Listed below are 10 films that contain nitrogen together with their band gap, ionisation energy and electron affinity. These values were obtained from PBE+D3(BJ) calculations in SIESTA 5.4.2. Structural relaxation was carried out in advance with PBE, not with the method used for the values reported here.

```
crystal         crystal structure    film  band gap (eV)  ionisation energy (eV)  electron affinity (eV)
LiPN2(110)                  I-42d   6.4 Å           2.97                     5.9                    2.96
AlN(10-10)               wurtzite   5.4 Å           2.62                     5.6                    3.02
Si3N4(0001)                P6_3/m   5.9 Å           2.20                     6.0                    3.82
ZnSiN2(100)                Pna2_1  13.2 Å           2.09                     5.3                    3.22
SiGeN2O(010)                   Cm   6.0 Å           1.68                     6.4                    4.75
Sn3N4(0001)                P6_3/m   3.5 Å           1.21                     5.9                    4.73
InAlN2(100)                Pna2_1   8.6 Å           1.02                     5.2                    4.13
AlGaPN(11-20)                 R3m   7.1 Å           1.00                     5.3                    4.30
Ga2InN3(010)                   Cm  15.0 Å           0.77                     5.1                    4.35
SrMg2N2(11-20)              P-3m1   3.6 Å           0.68                     2.5                    1.87
```

As a rule, though not without exceptions, the crystals with the higher ionisation energy are also those with the larger band gap. One exception is SiGeN2O(010), compared with AlN(10-10). Although the ionisation energy of SiGeN2O(010) is higher (6.4 eV against 5.6 eV), its band gap (1.68 eV) is smaller than that of AlN(10-10) (2.62 eV). Despite closely similar values of ionisation energy (6.0 eV for Si3N4(0001), 5.9 eV for Sn3N4(0001)), the band gap is 2.20 eV for Si3N4(0001) and 1.21 eV for Sn3N4(0001).